We calculate the densities of states near the Fermi level of 19 crystals that contain silicon with PBE, using Quantum ESPRESSO, and collect the results in the table below. Before these calculations, another method, PBEsol, relaxed the structures. Unlike the other columns, the mean atomic mass comes from the chemical formula, not from a calculation.

```
crystal      structure  mean atomic mass (u)  DOS within 0.2 eV of the Fermi level (states/eV per atom)
Pt2Si           I4/mmm                   139                                                       0.25
Si3C             P-4m2                    24                                                       0.14
NbWMoSi6          Fmm2                    60                                                       0.28
Co3NiSi3Ge          R3                    49                                                       0.39
ZrSiGe            F222                    64                                                       0.33
CoPd2PtSi4          Pm                    72                                                       0.24
YAu2Si2         I4/mmm                   108                                                       0.24
TiPdSi2         P2_1/m                    53                                                       0.33
CoPd2Si6         P-3m1                    49                                                       0.19
TiMo2Si6          C222                    45                                                       0.39
CoPdSi2           P2_1                    55                                                       0.42
TiNbSi2           Pmm2                    49                                                       0.58
Co2RuSi6          Immm                    43                                                       0.44
Pt4SiGe          P-6m2                   147                                                       0.45
TiPt4Si3            Pm                   114                                                       0.35
Ni2RuSi6         P-3m1                    43                                                       0.25
Ni3PdPt2Si2         Pm                    91                                                       0.50
SiGe2Pb            R3m                    95                                                       0.14
Ni3PtSi4            R3                    60                                                       0.38
```

This set of crystals shows no clear link between mean atomic mass and density of states near the Fermi level.